These are my MACE-MPA-0 results from MACE for 14 crystals that contain cobalt, listing the shear modulus and elastic constant C33 of each.

| crystal | structure | shear modulus (GPa) | C33 (GPa) |
|---|---|---|---|
| TiAlCo | I4mm | 52.7 | 153.59 |
| V2MnCoSb2 | R3m | 39.6 | 171.47 |
| TiAlCoAg | P4mm | 53.3 | 181.98 |
| Co5CuAg6 | P3m1 | 40.3 | 183.22 |
| Co2PdRuSi8 | P4/mmm | 40.7 | 198.36 |
| CoCu5 | P-3m1 | 52.0 | 247.04 |
| Zr3Co3SiGe2 | P-6 | 80.4 | 250.68 |
| ZrCo2H4 | I4_1/a | 65.3 | 263.83 |
| Nb5Co11 | P4mm | 76.0 | 273.56 |
| FeCo2Ni3 | P4mm | 91.8 | 275.91 |
| LiTiCo6C2 | P4/mmm | 76.3 | 335.21 |
| CoNi2Ru | P3m1 | 102.6 | 356.28 |
| Co6NiPtSi8 | R3 | 95.2 | 372.08 |
| CoMoB | P-62m | 134.1 | 431.30 |

I see a tendency for a higher elastic constant C33 to come with a higher shear modulus, with a few entries that don't follow it. One case that doesn't fit is Co5CuAg6 compared with TiAlCo. The elastic constant C33 of Co5CuAg6 is 183.22 GPa and that of TiAlCo is 153.59 GPa, but the shear modulus of Co5CuAg6 (40.3 GPa) is lower than the 52.7 GPa of TiAlCo. The mean shear modulus is 96.5 GPa among the 3 crystals that contain nickel, against 64.6 GPa among those that don't.